## Crystals of space group P-42m: mean nearest-neighbour distance and transverse speed of sound

The table lists 12 crystals of space group P-42m with their mean nearest-neighbour distance and transverse speed of sound. We calculate all values with LDA in CP2K 2026.2.

| crystal | mean nearest-neighbour distance (Å) | transverse speed of sound (km/s) |
|---|---|---|
| In4SbAs2P | 2.61 | 2.2 |
| Si5Sn2Pb | 2.45 | 3.0 |
| In4SbAsP2 | 2.59 | 2.3 |
| Si5GeSn2 | 2.42 | 3.5 |
| Al4SbAsP2 | 2.42 | 3.5 |
| AlGaIn2N4 | 1.97 | 3.6 |
| Al4Bi2SbAs | 2.57 | 2.4 |
| Al2HgTe4 | 2.65 | 1.8 |
| CaCdHg6S8 | 2.53 | 1.4 |
| Si5Ge2C | 2.12 | 4.5 |
| Ga4SbAsP2 | 2.41 | 3.0 |
| ZnAl2Te4 | 2.62 | 2.2 |

CaCdHg6S8 shows the lowest transverse speed of sound, 1.4 km/s. Si5Ge2C shows the highest, 4.5 km/s. Crystals with a higher transverse speed of sound mostly have a smaller mean nearest-neighbour distance. An exception is In4SbAs2P against CaCdHg6S8: In4SbAs2P has the higher transverse speed of sound of the two (2.2 km/s against 1.4 km/s), yet its mean nearest-neighbour distance of 2.61 Å is larger than that of CaCdHg6S8 (2.53 Å). Replace one element by the next one down its group: Al4SbAsP2 3.5 km/s, Ga4SbAsP2 3.0 km/s, In4SbAsP2 2.3 km/s. The transverse speed of sound decreases at each step.